This data set lists the surface energy and density of states near the Fermi level of 8 films with (001) faces that contain nitrogen, all calculated with PBEsol in FLEUR MaX-R8.1.

| crystal | crystal structure | film | surface energy (J/m²) | DOS within 0.2 eV of the Fermi level (states/eV per atom) |
|---|---|---|---|---|
| Zr2N(001) | rutile | 8.2 Å | 2.46 | 0.9 |
| Zr2AlN3(001) | I4/mmm | 13.3 Å | 1.82 | 0.4 |
| HfN(001) | rock salt | 11.2 Å | 1.69 | 0.3 |
| Ti2NbN3(001) | I4/mmm | 19.2 Å | 1.59 | 0.4 |
| TiN(001) | rock salt | 4.2 Å | 1.59 | 0.5 |
| ZrN(001) | rock salt | 18.2 Å | 1.58 | 0.3 |
| ScN(001) | rock salt | 8.9 Å | 1.35 | 0.0 |
| InN(001) | rock salt | 7.0 Å | 0.92 | 0.1 |

- Of all crystals in the table, Zr2N(001) has the highest density of states near the Fermi level (0.9 states/eV per atom) and ScN(001) the lowest (0.0 states/eV per atom).
- Crystals with a higher surface energy mostly have a higher density of states near the Fermi level as well, though not in every case.
- Compare Zr2AlN3(001) with TiN(001). Although Zr2AlN3(001) has the higher surface energy (1.82 J/m², against 1.59 J/m² for TiN(001)), its density of states near the Fermi level of 0.4 states/eV per atom is lower than the 0.5 states/eV per atom of TiN(001).
- If the table is split into the 3 crystals that contain zirconium and the rest, the mean density of states near the Fermi level is 0.5 states/eV per atom for the first group and 0.3 states/eV per atom for the second.